## Change in volume per atom, maximum gap near the Fermi level and distance to the site's neighbours of point defects in crystals that contain selenium

This table lists 9 point defects in crystals that contain selenium. For each one it gives the change in volume per atom, maximum gap near the Fermi level and distance to the site's neighbours. All values were calculated with PBE in VASP 6.6.1.

```
crystal   crystal structure                                           defect  change in volume (%)  max. gap near the Fermi level (eV)  mean distance to neighbours (Å)
La2SeO2               P-3m1                       As-doped, cell of 30 atoms                   0.4                                1.63                             3.17
CdSe               wurtzite                                          12.5% I                   6.1                                0.48                             3.07
Cd2SeS                 P3m1                                           25% Sb                   2.2                                0.26                             2.89
MgHgSe2               P-4m2                       Sb-doped, cell of 32 atoms                   1.4                                0.33                             2.77
MgPbSeS                 R3m                       Cl-doped, cell of 28 atoms                   1.0                                0.77                             2.70
Cd4SeS3                P3m1                                         6.25% In                   1.2                                0.47                             2.58
MgZnSe2              P6_3mc                                           25% Cu                  -1.3                                0.68                             2.46
MgZnSeS                Pmm2                       Cu-doped, cell of 32 atoms                  -0.5                                1.71                             2.40
Ga2CdSe4                I-4  10% Si, −0.5% biaxial strain in the (001) plane                   0.5                                1.32                             2.33
```

For the change in volume per atom, the two ends are CdSe with 12.5% I at 6.1 % and MgZnSe2 with 25% Cu at -1.3 %. The maximum gap near the Fermi level and the change in volume per atom mostly pull in opposite directions. The crystals with the larger maximum gap near the Fermi level tend to have the smaller change in volume per atom. The trend isn't perfect. Compare As-doped La2SeO2 with MgZnSe2 with 25% Cu. Maximum gap near the Fermi level: 1.63 eV and 0.68 eV. Change in volume per atom: 0.4 % and -1.3 %. So As-doped La2SeO2 has the larger maximum gap near the Fermi level, but its change in volume per atom is larger.